**A table of mean nearest-neighbour distance, formation energy and density for crystals that contain zinc**

This table lists the mean nearest-neighbour distance, formation energy and density of 11 crystals that contain zinc. The values were calculated with MACE-MPA-0 in MACE 0.3.16. The calculations did not produce the mean atomic mass. It was worked out from the formula.

| crystal | mean atomic mass (u) | mean nearest-neighbour distance (Å) | formation energy (eV/atom) | density (g/cm³) |
|---|---|---|---|---|
| MgZn3O4 (R3m) | 35.6 | 2.000 | -1.86 | 4.77 |
| Zn2CdO3 (C2) | 48.5 | 2.040 | -1.41 | 5.84 |
| SrZnH4 (P4/mmm) | 26.2 | 2.144 | -0.01 | 3.74 |
| ZnFe2Ni3 (P4/mmm) | 58.9 | 2.527 | -0.10 | 8.40 |
| Zn3BeTe4 (Cm) | 89.4 | 2.576 | -0.46 | 5.30 |
| Mg2ZnCdS4 (P4mm) | 44.3 | 2.576 | -0.94 | 3.99 |
| Mn2ZnAl (P4/mmm) | 50.6 | 2.614 | -0.15 | 6.28 |
| Zn2NiAu (Heusler) | 96.6 | 2.644 | -0.18 | 11.28 |
| TaZn2Ru (Heusler) | 103.2 | 2.675 | 0.10 | 11.63 |
| Zn3Cd (Pmm2) | 77.1 | 2.766 | 0.06 | 7.52 |
| Mg2Zn (P-6m2) | 38.0 | 2.918 | -0.01 | 3.13 |

Crystals with a larger mean nearest-neighbour distance tend to have a higher formation energy as well. This is a general trend and not a strict rule. Comparing Zn2NiAu and SrZnH4 shows an exception. The mean nearest-neighbour distance is larger for Zn2NiAu (2.644 Å) than for SrZnH4 (2.144 Å). The formation energy, however, is lower for Zn2NiAu (-0.18 eV/atom) than for SrZnH4 (-0.01 eV/atom). The table spans values of the mean nearest-neighbour distance from 2.000 Å to 2.918 Å. The top value is found for Mg2Zn. The bottom value is found for MgZn3O4.